## Results: effective electron mass and refractive index of crystals of space group R-3

Listed below are 8 crystals of space group R-3 and their effective electron mass and refractive index, each computed in VASP with PBE.

| crystal | electron mass (mₑ) | long-wavelength refractive index |
|---|---|---|
| LiSbO3 | 0.437 | 1.89 |
| ZnGeCl6 | 0.537 | 2.18 |
| ZnGeO3 | 0.214 | 2.12 |
| ZnSnCl6 | 0.529 | 2.07 |
| ZnSiCl6 | 0.534 | 2.04 |
| LiTaO3 | 2.937 | 2.03 |
| RbAsF6 | 1.087 | 1.37 |
| La2AlBiO6 | 0.874 | 2.30 |

The refractive indices range from 1.37 for RbAsF6 to 2.30 for La2AlBiO6. When the effective electron mass is compared with the refractive index across the table, no systematic trend emerges.